### Values of mean nearest-neighbour distance, density and formation energy for crystals of space group C2/c

In the following table, 15 crystals of space group C2/c are compared by their mean nearest-neighbour distance, density and formation energy, as calculated with SevenNet-0 in SevenNet 0.13.0. As a quantity determined by the formula, the mean atomic mass is not among the calculated results.

| crystal | mean nearest-neighbour distance (Å) | density (g/cm³) | formation energy (eV/atom) | mean atomic mass (u) |
|---|---|---|---|---|
| CoIr2 | 2.6070 | 18.37 | 0.030 | 148 |
| Hf4Ta2In5 | 2.9263 | 11.34 | -0.047 | 150 |
| CeHfO4 | 2.0898 | 8.17 | -3.507 | 64 |
| ZrTaAlC3 | 2.2093 | 8.06 | -0.432 | 56 |
| TaAlO4 | 1.8898 | 7.81 | -2.878 | 45 |
| AlAuO3 | 1.9679 | 7.80 | -1.353 | 54 |
| LaTaO4 | 1.9979 | 7.53 | -3.298 | 64 |
| ScTaO4 | 1.9615 | 7.02 | -3.180 | 48 |
| Sr2InPd2 | 2.9522 | 6.32 | -0.669 | 101 |
| Ca2InPd2 | 2.8558 | 5.73 | -0.724 | 82 |
| YNbO4 | 1.9788 | 5.32 | -3.129 | 41 |
| MgGeO3 | 1.8192 | 4.26 | -2.184 | 29 |
| FeP4 | 2.2098 | 4.07 | -0.410 | 36 |
| Li2ZrO3 | 2.1040 | 4.04 | -2.713 | 26 |
| Al2Ge2O7 | 1.7573 | 3.96 | -2.310 | 28 |

The highest density belongs to CoIr2 (18.37 g/cm³), the lowest to Al2Ge2O7 (3.96 g/cm³). Crystals with a higher mean atomic mass generally have a higher density as well. Compared with TaAlO4, Ca2InPd2 has a higher mean atomic mass (82 u versus 45 u) but a lower density (5.73 g/cm³ versus 7.81 g/cm³), contrary to the general pattern. Between the two, Ca2InPd2 has the heavier atoms yet the lower density. The reason is the space they fill: 23.624 Å³ per atom for Ca2InPd2 and 9.639 Å³ for TaAlO4.